The table below lists the volume per atom and band gap of 8 crystals that contain tellurium, all calculated with GFN1-xTB in tblite.

```
crystal           volume per atom (Å³)  band gap (eV)
W4TeS7 (Cm)                       17.4           1.47
WMo3TeSe7 (P3m1)                  19.6           0.92
W2Mo2TeSe7 (Pm)                   19.4           0.88
W4TeS7 (P3m1)                     17.3           0.79
WMo3TeS7 (P3m1)                   17.7           0.67
W2Mo2TeS7 (P3m1)                  17.4           0.47
Nb5TeSeS2 (Cm)                    17.2           0.00
Pt3TeSe4S (Cm)                    19.6           0.00
```

If we pick out the 4 crystals that contain selenium, their average volume per atom is 18.9 Å³. For the others, it is 17.4 Å³. In this table, the volume per atom and the band gap show no clear relation to each other.